The following table gives calculated values of the defect formation energy and maximum shift of a host atom for 8 point defects in crystals that contain oxygen. All calculations were carried out with PET-OMAD-S+D3(BJ) in UPET 0.3.1.

| crystal | crystal structure | defect | defect formation energy (eV) | max. shift of a host atom (Å) |
|---|---|---|---|---|
| Cu7AgO4 | P2/m | Cu vacancy (site 3 of 4), cell of 23 atoms | 0.229 | 0.21 |
| GeSnO4 | Cmmm | Sn-on-Ge antisite, cell of 24 atoms | 0.111 | 0.13 |
| ZrTi2Pb3O9 | Pm | Zr-on-Ti antisite (5-fold site), cell of 30 atoms | -0.589 | 0.14 |
| HfTiO4 | P-42_1m | Hf-on-Ti antisite, cell of 24 atoms | -1.235 | 0.11 |
| CaH2CClO3 | C2/m | C interstitial, cell of 33 atoms | 4.308 | 0.79 |
| SiO2 | P1 | O vacancy (site 4 of 8), cell of 23 atoms | 1.394 | 0.44 |
| Ba3In2SeO5 | P4/mmm | Ba interstitial, cell of 34 atoms | 3.495 | 1.14 |
| PbTiO3 | P4mm | Pb vacancy, cell of 29 atoms | 4.718 | 0.53 |

Crystals with a larger maximum shift of a host atom tended to have a higher defect formation energy as well. One exception was the Ba interstitial in Ba3In2SeO5: its maximum shift of a host atom was larger than that of the Pb vacancy in PbTiO3 (1.14 Å against 0.53 Å), yet its defect formation energy, 3.495 eV, was lower than the 4.718 eV of the Pb vacancy in PbTiO3. Among the crystals of the table, the Ba interstitial in Ba3In2SeO5 had the largest maximum shift of a host atom, at 1.14 Å, and the Hf-on-Ti antisite in HfTiO4 the smallest, at 0.11 Å.

Energies of the neutral defects were calculated for atoms exchanged with the pure elements.